Tungsten-doped crystals that contain oxygen: maximum atomic spin moment and maximum gap near the Fermi level

For 7 tungsten-doped crystals that contain oxygen, the table gives the maximum atomic spin moment and maximum gap near the Fermi level. The calculations used HSE06 as implemented in VASP 6.6.1. Structural relaxation had been done with r2SCAN before these calculations.

| crystal | crystal structure | defect | max. spin moment of an atom (μB) | max. gap near the Fermi level (eV) |
|---|---|---|---|---|
| MgTaNbO6 | P-42_1m | W-doped, cell of 36 atoms | 0.468 | 3.068 |
| LaTaO4 | P2_1/c | W-doped, cell of 24 atoms | 0.728 | 2.930 |
| ZrSiO4 | I4_1/amd | W-doped, cell of 48 atoms | 1.590 | 2.841 |
| BiVO4 | I4_1/amd | W-doped, cell of 36 atoms | 0.504 | 2.787 |
| ZrO2 | P4_2/nmc | W-doped, cell of 24 atoms | 1.591 | 2.611 |
| Ba2TaBiO6 | R-3 | W-doped, cell of 40 atoms | 0.731 | 1.614 |
| LiV2O5 | Pnma | W-doped, cell of 32 atoms | 1.757 | 0.734 |

- The largest maximum atomic spin moment in the table is that of W-doped LiV2O5, 1.757 μB. The smallest is that of W-doped MgTaNbO6, 0.468 μB.
- The maximum gap near the Fermi level tends to be smaller in crystals whose maximum atomic spin moment is larger.
- W-doped LaTaO4 and W-doped BiVO4 go against this tendency. The maximum atomic spin moment of W-doped LaTaO4 is larger (0.728 μB against 0.504 μB), yet its maximum gap near the Fermi level is larger (2.930 eV against 2.787 eV).
- The 3 crystals that contain tantalum have a mean maximum atomic spin moment of 0.642 μB. The others have a mean of 1.361 μB.
- The maximum atomic spin moment of W-doped LaTaO4 (0.728 μB) is close to that of W-doped Ba2TaBiO6 (0.731 μB). The maximum gap near the Fermi level, however, is 2.930 eV for W-doped LaTaO4 and 1.614 eV for W-doped Ba2TaBiO6.